The density of states near the Fermi level and maximum shift of a host atom shown for the following 11 point defects in crystals that contain sulfur were obtained by calculation, with PBE as the method and the unnamed code as the code.

```
crystal        crystal structure                                               defect  DOS within 0.4 eV of the Fermi level (states/eV per atom)  max. shift of a host atom (Å)
GaCuS2                    Pmn2_1  S vacancy (next to 1 Cu and 3 Ga), cell of 31 atoms                                                       0.24                          1.131
NbPS                        Immm                     P interstitial, cell of 31 atoms                                                       0.46                          1.112
CuAsS                       Pnma                    As interstitial, cell of 25 atoms                                                       0.16                          0.803
AlGa2In3Te4S4                 Pm     Ga-on-S antisite (site 2 of 4), cell of 28 atoms                                                       0.26                          0.622
YS                     rock salt                     N interstitial, cell of 33 atoms                                                       0.42                          0.365
In2Ni3S2                    R-3m                         Ni vacancy, cell of 27 atoms                                                       0.47                          0.309
Cu6SeS5                     P3m1           Cu vacancy (site 1 of 6), cell of 35 atoms                                                       0.40                          0.121
ReMoTe2S2                   Imm2  S vacancy (next to 1 Mo and 2 Re), cell of 23 atoms                                                       0.47                          0.096
NiS                    NiAs type                   S-on-Ni antisite, cell of 36 atoms                                                       0.74                          0.094
Lu3ScS4                    Pm-3m           S vacancy (next to 6 Lu), cell of 31 atoms                                                       0.51                          0.063
TaNbW2S8                       –            Ta-on-W antisite, sheet, cell of 36 atoms                                                       0.44                          0.059
```

Crystals with a larger maximum shift of a host atom tend to have a lower density of states near the Fermi level. For the P interstitial in NbPS and the Cu vacancy in Cu6SeS5, the relation is reversed. The maximum shift of a host atom of the P interstitial in NbPS is larger (1.112 Å against 0.121 Å), but its density of states near the Fermi level is higher (0.46 states/eV per atom against 0.40 states/eV per atom). The maximum shift of a host atom is largest for the S vacancy in GaCuS2 and smallest for the Ta-on-W antisite in TaNbW2S8, with values of 1.131 Å and 0.059 Å.